Calculated values of net spin moment per atom and density are tabulated for 15 crystals of space group P2/m. The method is r2SCAN and the program VASP 6.6.1.

\begin{tabular}{lrr}
\hline
crystal & net moment per atom (μB) & density (g/cm³) \\
\hline
FeNiPdPt & 1.155 & 12.8 \\
CoNiPdPt & 0.865 & 13.1 \\
TiCu3O4 & 0.125 & 5.5 \\
MnGaS2I & 0.000 & 4.2 \\
CrNiPdPt & 1.106 & 12.3 \\
TiV3O8 & 0.250 & 4.6 \\
Al7Co3Ni2Pt2 & 0.255 & 8.3 \\
VCuI2F & 0.600 & 5.3 \\
CoCuPd2O4 & 0.210 & 7.8 \\
MnGaTe2I & 0.000 & 5.3 \\
Co4NiCu2Pt & 1.064 & 10.9 \\
MnGaSe2I & 0.000 & 5.0 \\
CoAu3Sn4 & 0.094 & 11.0 \\
Co4NiCu2Ir & 1.129 & 11.0 \\
HfTi2VS8 & 0.084 & 4.2 \\
\hline
\end{tabular}

For the 6 crystals that contain nickel, the mean net spin moment per atom is 0.929 μB. The remaining crystals give 0.151 μB. Where the net spin moment per atom is larger, the density is mostly higher too. Compare VCuI2F with CoAu3Sn4: the net spin moment per atom is 0.600 μB and 0.094 μB respectively, so VCuI2F has the larger net spin moment per atom, yet its density is lower (5.3 g/cm³ against 11.0 g/cm³).